Calculated density and volume per atom of crystals of space group C2/c

In this example, 17 crystals of space group C2/c are compared. Their density and volume per atom were calculated with MACE-MPA-0, using MACE. No calculation is needed for the mean atomic mass, since it follows from the formula of each crystal.

```
crystal    mean atomic mass (u)  density (g/cm³)  volume per atom (Å³)
CaO2                         24             3.09                  12.9
SrC2                         37             3.19                  19.3
NaAlSi2O6                    20             3.20                  10.5
NaTiSi2O6                    22             3.26                  11.4
ZnP2O6                       25             3.41                  12.1
Sc2Ge2O7                     32             4.08                  12.8
Cr2Br5                       72             4.28                  27.9
SiSn                         73             4.49                  27.1
NaFeSn2O6                    41             4.76                  14.4
AgSbS2                       73             4.93                  24.7
ZnGeO3                       37             4.96                  12.5
Sr2MgPd2                     82             5.18                  26.4
TiNbVN3                      39             6.68                   9.7
Pb3Te2Se                    159             7.85                  33.7
Cu6Sn5                       89             8.04                  18.3
TaBiO4                       76             9.34                  13.5
Hf2N2O                       80            10.57                  12.6
```

Of all crystals in the table, Hf2N2O has the highest density, 10.57 g/cm³, while CaO2 has the lowest density, 3.09 g/cm³. When the crystals are compared in pairs, the one with the higher mean atomic mass usually also has the higher density. An exception to this tendency is formed by Cr2Br5 and ZnGeO3. The mean atomic mass of Cr2Br5 is higher (72 u against 37 u), yet its density (4.28 g/cm³) is lower than that of ZnGeO3 (4.96 g/cm³). In Cr2Br5 the atoms are heavier than in ZnGeO3, yet the density is lower. This is because the volume per atom of Cr2Br5, 27.9 Å³, is greater than that of ZnGeO3, 12.5 Å³.